The table below lists the formation energy and density of states near the Fermi level of 8 crystals of space group P-6m2, calculated with PBEsol in VASP 6.6.1.

| crystal | formation energy (eV/atom) | DOS within 0.2 eV of the Fermi level (states/eV per atom) |
|---|---|---|
| Sc7V | 0.134 | 1.84 |
| CrRuCN | 0.094 | 0.62 |
| NaSmNi4Si2 | −0.398 | 1.78 |
| GaSb2P3 | 0.221 | 0.35 |
| InCu4 | 0.235 | 0.28 |
| Au3Sb | 0.142 | 0.36 |
| Co6RuW | −0.009 | 1.10 |
| Ni4GeSn | −0.235 | 0.62 |

Crystals with a higher density of states near the Fermi level tend to have a lower formation energy. One counterexample is Sc7V, whose density of states near the Fermi level of 1.84 states/eV per atom is higher than that of Ni4GeSn (0.62 states/eV per atom). Its formation energy of 0.134 eV/atom is nevertheless higher than the −0.235 eV/atom found for Ni4GeSn. With 1.84 states/eV per atom, the density of states near the Fermi level of Sc7V is the highest in the table. That of InCu4, 0.28 states/eV per atom, is the lowest.